The table lists the mean nearest-neighbour distance, band gap and maximum zone-centre phonon frequency without LO shift of 11 crystals that contain chlorine. All values were calculated with LDA in SIESTA.

```
crystal              mean nearest-neighbour distance (Å)  band gap (eV)  max. phonon at Γ, no LO shift (cm⁻¹)
Ni2NCl (P-4m2)                                    1.9397            0.0                                 775.8
Zr2BrN2Cl (R3m)                                   2.3405            1.5                                 620.2
TiSnCl6 (Fm-3m)                                   2.3659            1.5                                 354.4
Na2CaH2Cl2 (P4/mmm)                               2.4736            2.2                                1615.2
WPCl (P-6m2)                                      2.4844            0.0                                 351.0
BaBiClO2 (Cmcm)                                   2.4976            3.2                                 555.8
LiAgCl2 (R-3m)                                    2.5695            2.6                                 305.2
TaAsCl (P-6m2)                                    2.5941            0.0                                 303.9
NaLiCl2 (P4/mmm)                                  2.6375            5.6                                 266.3
SrCl2 (fluorite)                                  2.9366            5.4                                 195.8
SnPbSbCl (Amm2)                                   2.9839            0.0                                 145.4
```

A higher maximum zone-centre phonon frequency without LO shift usually goes with a smaller mean nearest-neighbour distance in this table. Compare Na2CaH2Cl2 and Zr2BrN2Cl. Na2CaH2Cl2 has the higher maximum zone-centre phonon frequency without LO shift, 1615.2 cm⁻¹ against 620.2 cm⁻¹. Its mean nearest-neighbour distance, 2.4736 Å, is still larger than the 2.3405 Å of Zr2BrN2Cl. The mean nearest-neighbour distance spans from 1.9397 Å for Ni2NCl to 2.9839 Å for SnPbSbCl. Band gaps calculated with LDA are usually smaller than measured ones. Calculations like these do not tell whether a crystal can actually be made. Several of the crystals here exist only on paper.